Computed density of states near the Fermi level and work function of films with (110) faces

The following density of states near the Fermi level and work function of 18 films with (110) faces were calculated with VASP 6.6.1 at the PBEsol level. All crystal structures are those relaxed with PBE before the present runs.

```
crystal        crystal structure                    film  DOS within 0.2 eV of the Fermi level (states/eV per atom)  work function (eV)
CoAu(110)                 P4/mmm                   9.8 Å                                                       1.48                 5.0
Pd(110)                      fcc                  12.5 Å                                                       2.34                 4.9
CoSi(110)              CsCl type                   9.8 Å                                                       0.64                 4.9
Ta(110)                      bcc                   9.4 Å                                                       1.33                 4.9
AlNi(110)              CsCl type                   4.1 Å                                                       0.74                 4.8
MnAl2Ni(110)              P4/mmm                   9.9 Å                                                       0.57                 4.7
TaNb3(110)                 Fm-3m                   9.4 Å                                                       1.35                 4.7
MnAlNiSi(110)              F-43m                   8.0 Å                                                       0.42                 4.7
TiNbRu2(110)                   –  9 Å, Nb at the surface                                                       0.62                 4.6
ZnNi(110)                 P4/mmm                   7.7 Å                                                       0.52                 4.6
TiRu(110)              CsCl type                   4.4 Å                                                       0.79                 4.5
LiGa2Ru(110)             Heusler                  10.7 Å                                                       0.47                 4.3
Sc2CN(110)                P4/mmm                   6.9 Å                                                       0.53                 4.2
In2AgSn(110)              P4/mmm                   9.4 Å                                                       0.57                 4.2
TiSiGe(110)                 F222                   8.5 Å                                                       0.58                 4.1
TaVC2(110)                P4/mmm                   8.7 Å                                                       0.57                 3.9
LiInO(110)                P4/mmm                   4.3 Å                                                       0.23                 3.8
Li9Al4(110)                  P-1                  13.0 Å                                                       0.41                 3.7
```

Among these crystals, the largest work function belongs to CoAu(110) and the smallest work function to Li9Al4(110). In general, the density of states near the Fermi level is higher where the work function is larger. The tendency does not hold for MnAlNiSi(110) and TiSiGe(110). With a larger work function (4.7 eV against 4.1 eV), MnAlNiSi(110) still has a lower density of states near the Fermi level (0.42 states/eV per atom against 0.58 states/eV per atom). The 3 crystals that contain lithium have a mean work function of 3.9 eV, the others one of 4.6 eV.